Calculated minimum direct gap, ionisation energy and electron affinity of films that contain sodium

The table below lists the minimum direct gap, ionisation energy and electron affinity of 17 films that contain sodium, calculated with LDA in GPAW 26.7.0.

```
crystal,crystal structure,film,minimum direct gap (eV),ionisation energy (eV),electron affinity (eV)
NaAg2SbS4(100),I-42m,15.2 Å,0.9,5.59,4.8
KNa2AgH4(110),–,"10 Å, Ag at the surface",2.2,4.31,3.3
NaAlSeS(11-20),R3m,5.4 Å,1.6,4.76,3.2
NaAlSi(100),P4/nmm,4.1 Å,0.3,3.40,3.1
NaLuS2(11-20),R-3m,3.8 Å,2.9,5.94,3.0
Na2S(110),antifluorite,6.8 Å,2.2,4.72,2.7
Na3Bi(0001),P6_3/mmc,4.8 Å,0.2,2.95,2.7
NaBiF4(11-20),R-3m,6.0 Å,3.8,6.30,2.6
Na2BrCl(11-20),R-3m,8.0 Å,3.9,6.27,2.4
Na4Br2O(001),I4/mmm,7.3 Å,2.2,4.55,2.3
KNa2TlH4(110),–,"10 Å, Tl at the surface",1.4,3.68,2.3
NaCNO(11-20),R3m,3.5 Å,5.1,6.85,1.9
NaLaO2(11-20),R-3m,5.4 Å,1.8,3.61,1.8
NaYF4(11-20),R-3m,7.7 Å,6.2,7.75,1.6
NaF(001),rock salt,4.5 Å,5.8,7.16,1.4
KNaH2(110),–,"10 Å, K at the surface",2.8,3.89,1.3
RbKNa2H4(110),–,"10 Å, Rb at the surface",2.4,3.26,0.9
```

The largest minimum direct gap in the table belongs to NaYF4(11-20), at 6.2 eV, and the smallest to Na3Bi(0001), at 0.2 eV. There is a broad tendency for a higher ionisation energy to go with a larger minimum direct gap. The tendency does not hold for NaAg2SbS4(100) and RbKNa2H4(110). The ionisation energy is 5.59 eV for NaAg2SbS4(100) and 3.26 eV for RbKNa2H4(110), while the minimum direct gap is 0.9 eV and 2.4 eV respectively, so the minimum direct gap of NaAg2SbS4(100) is smaller. For the 3 entries that contain fluorine, the mean minimum direct gap comes to 5.3 eV. For all other entries it is 2.1 eV.